## Ionisation energy, band gap and surface energy across films that contain magnesium

We look at 15 films that contain magnesium. Their ionisation energy, band gap and surface energy were calculated with PBE. The code was VASP.

| crystal | crystal structure | film | ionisation energy (eV) | band gap (eV) | surface energy (J/m²) |
|---|---|---|---|---|---|
| MgBeO2(11-20) | P3m1 | 4.5 Å | 5.456 | 3.26 | 0.80 |
| MgScGaO4(11-20) | R3m | 5.0 Å | 5.643 | 2.95 | 1.21 |
| MgS(001) | rock salt | 15.7 Å | 5.500 | 2.77 | 0.40 |
| MgC2(001) | I4/mmm | 8.4 Å | 6.811 | 2.70 | 1.03 |
| MgTiO3(0001) | R-3 | 4.7 Å | 4.121 | 2.00 | 1.72 |
| MgZnSe2(11-20) | R3m | 16.6 Å | 5.915 | 1.93 | 0.36 |
| MgAlInO4(11-20) | R3m | 8.3 Å | 5.699 | 1.77 | 1.14 |
| MgZn2O3(11-20) | P3m1 | 8.2 Å | 5.618 | 1.65 | 1.03 |
| Mg4ZnS5(100) | C2/m | 21.2 Å | 5.007 | 1.33 | 1.08 |
| MgSnAs2(11-20) | R3m | 4.3 Å | 5.388 | 1.26 | 0.39 |
| Mg2GeSe3(11-20) | P-3m1 | 7.9 Å | 4.866 | 1.22 | 0.39 |
| Mg5CdO6(100) | C2/m | 9.2 Å | 4.429 | 0.99 | 2.16 |
| MgZnCdO3(11-20) | P3m1 | 6.3 Å | 5.160 | 0.95 | 1.18 |
| BaMg2Sb2(10-11) | P-3m1 | 7.4 Å | 4.475 | 0.92 | 0.63 |
| Mg6SiGeSn(100) | Imm2 | 4.6 Å | 3.811 | 0.47 | 0.61 |

Surface energy does not tell us much about ionisation energy here. There is no clear pattern. The surface energy ranges from 0.36 J/m² for MgZnSe2(11-20) to 2.16 J/m² for Mg5CdO6(100).